Table of mean nearest-neighbour distance, bulk modulus and elastic constant C11, crystals of three elements

Set: 13 crystals of three elements. Quantities: mean nearest-neighbour distance, bulk modulus and elastic constant C11. Source: MACE-MPA-0 calculations in MACE 0.3.16.

```
crystal          structure  mean nearest-neighbour distance (Å)  bulk modulus (GPa)  C11 (GPa)
GaIn2Sb3             P-3m1                                 2.97                  47         71
Mg3Se2S              I-4m2                                 2.54                  51         82
CsMnF3    cubic perovskite                                 2.39                  54         85
SiGe6Sn3               R3m                                 2.53                  60         97
AuPdSn2              P-31m                                 2.80                  82        102
Hf6GaPb               Pm-3                                 2.81                  85        163
Ti2GaCu             I4/mmm                                 2.77                 109        152
Al2CoCu                R3m                                 2.51                 124        182
MnCo6Pt              Fm-3m                                 2.56                 170        251
HfCrN2              P4/mmm                                 2.16                 223        386
ZrHfN2              P4/mmm                                 2.28                 267        419
ZrWN2                P-3m1                                 2.22                 287        396
NbV3C4              P4/mmm                                 2.07                 311        550
```

A higher bulk modulus usually goes with a higher elastic constant C11 in this table. Ti2GaCu goes against this. Its bulk modulus is higher than that of Hf6GaPb (109 GPa against 85 GPa). Yet its elastic constant C11 is lower (152 GPa against 163 GPa).